Calculated values of ionisation energy and mean nearest-neighbour distance are given below for 15 films that contain tellurium. All were obtained with PBEsol in Quantum ESPRESSO.

```
crystal             crystal structure    film  ionisation energy (eV)  mean nearest-neighbour distance (Å)
BeTe(110)                 zinc blende  13.9 Å                     5.2                                2.400
Hg3Te2S(11-20)                   P3m1   4.5 Å                     5.2                                2.614
MgCd4Te2Se3(11-20)                R3m   6.6 Å                     5.5                                2.620
Hg5Te3Se2(11-20)                  R3m   9.0 Å                     5.0                                2.671
Cd2HgTe2Se(11-20)                P3m1   9.0 Å                     5.2                                2.687
Hg5Te4Se(010)                      Cm   4.6 Å                     5.1                                2.690
Ge2SnTe2Se(11-20)                P3m1   8.4 Å                     4.7                                2.709
Sb4Te3Se3(010)                   C2/m   6.2 Å                     4.8                                2.748
Pb5TeSe2S2(100)                  I4mm   8.6 Å                     4.5                                2.818
Pb4TeSe2S(100)                   C2/m  14.2 Å                     5.3                                2.846
Pb3Te2Se(10-10)                 P-3m1   7.8 Å                     4.7                                2.957
Pb6Te5Se(10-10)                 P-3m1   7.8 Å                     4.7                                2.986
NaLaTe2(10-10)                   R-3m   5.3 Å                     4.5                                3.030
CaTe(110)                   rock salt   6.7 Å                     3.9                                3.093
PbTe(001)                   rock salt   9.6 Å                     4.5                                3.130
```

For MgCd4Te2Se3(11-20), an ionisation energy of 5.5 eV is obtained, the highest in the table. The lowest, 3.9 eV, is obtained for CaTe(110). The ionisation energy and the mean nearest-neighbour distance tend to move in opposite directions, a higher ionisation energy usually being accompanied by a smaller mean nearest-neighbour distance. An exception is seen for Pb4TeSe2S(100) and Hg5Te3Se2(11-20): Pb4TeSe2S(100) has the higher ionisation energy of the two (5.3 eV against 5.0 eV), yet its mean nearest-neighbour distance is larger (2.846 Å against 2.671 Å). Among the 4 crystals that contain mercury, the ionisation energy averages 5.1 eV, against 4.8 eV among the others.